The following 8 crystals of space group R-3 were calculated with PBE in VASP 6.6.1, and the table gives their formation energy and maximum atomic spin moment. The mean atomic mass is not a calculated quantity. It follows directly from the chemical formula.

\begin{tabular}{lrrr}
\hline
crystal & formation energy (eV/atom) & mean atomic mass (u) & max. spin moment of an atom (μB) \\
\hline
K2LiOs2O6 & -1.2464 & 51.1 & 0.375 \\
Li3FeF6 & -2.6475 & 19.1 & 4.162 \\
Li3CuF6 & -2.3488 & 19.8 & 1.068 \\
Cs2LiOs2O6 & -1.2002 & 68.1 & 0.199 \\
CdCoC2O6 & -1.2494 & 29.1 & 2.621 \\
Na2LiOs2O6 & -1.2704 & 48.1 & 0.306 \\
Rb2LiOs2O6 & -1.2103 & 59.5 & 0.376 \\
MnNiC2O6 & -1.3076 & 23.4 & 4.467 \\
\hline
\end{tabular}

Of the crystals listed, MnNiC2O6 has the largest maximum atomic spin moment, at 4.467 μB, and Cs2LiOs2O6 the smallest, at 0.199 μB. The mean atomic mass and the maximum atomic spin moment broadly move in opposite directions: a higher mean atomic mass usually comes with a smaller maximum atomic spin moment. The tendency does not hold for Rb2LiOs2O6 compared with Na2LiOs2O6. With a higher mean atomic mass (59.5 u, against 48.1 u for Na2LiOs2O6), Rb2LiOs2O6 has a larger maximum atomic spin moment, 0.376 μB against 0.306 μB.